Table 1 gives calculated values of formation energy, transverse speed of sound and shear modulus for 8 crystals of space group C2. The calculations used PET-OMAD-S and were run in UPET 0.3.1. Not every crystal considered here is known to be producible. Calculations of this type cannot decide that question, and some of the crystals exist only in theory.

| crystal | formation energy (eV/atom) | transverse speed of sound (km/s) | shear modulus (GPa) |
|---|---|---|---|
| NaLiGe2 | −0.0846 | 1.833 | 12.13 |
| Al2Ag2Se3S | −0.6142 | 1.798 | 15.66 |
| Cd2Sn2AsP3 | −0.0867 | 2.389 | 29.00 |
| Ga4Cu2P2Se3S | −0.4631 | 2.606 | 33.90 |
| Al4GaInAs2P4 | −0.4350 | 3.253 | 37.78 |
| Ti3MoSi2C6 | 0.0293 | 3.799 | 61.13 |
| TaNbP2 | −1.0665 | 3.340 | 100.29 |
| Ti2WSi3Ge3 | −0.4535 | 3.810 | 108.38 |

The data show a tendency for the transverse speed of sound and the shear modulus to move together. A crystal with a higher transverse speed of sound mostly has a higher shear modulus. The trend does not hold for NaLiGe2 relative to Al2Ag2Se3S. The transverse speed of sound is higher for NaLiGe2 (1.833 km/s) than for Al2Ag2Se3S (1.798 km/s). The shear modulus of NaLiGe2 (12.13 GPa) is nonetheless lower than that of Al2Ag2Se3S (15.66 GPa). Ti2WSi3Ge3 shows the highest transverse speed of sound in the table, with 3.810 km/s. Al2Ag2Se3S lies at the other end, with 1.798 km/s.